Crystals of two elements: mean nearest-neighbour distance and net spin moment per atom from calculation

The table below lists the mean nearest-neighbour distance and net spin moment per atom of 10 crystals of two elements, all calculated with PBE in GPAW 26.7.0.

```
crystal              mean nearest-neighbour distance (Å)  net moment per atom (μB)
Mn2Pt (Immm)                                      2.7191                       2.6
FePd (P4/mmm)                                     2.6914                       1.6
FeSe (rock salt)                                  2.5822                       1.6
Fe2P (antifluorite)                               2.2682                       0.7
FeGe (C2/m)                                       2.4303                       0.7
TiF2 (fluorite)                                   2.2423                       0.7
MnCu5 (P2/m)                                      2.5802                       0.6
TaCo2 (cubic Laves)                               2.5174                       0.2
CoAs (Pnma)                                       2.3110                       0.1
NiPt3 (Cu3Au type)                                2.7416                       0.0
```

Of all the crystals listed, NiPt3 has the largest mean nearest-neighbour distance (2.7416 Å) and TiF2 the smallest mean nearest-neighbour distance (2.2423 Å). Set against each other, the mean nearest-neighbour distances and net spin moments per atom of these crystals scatter without a clear pattern.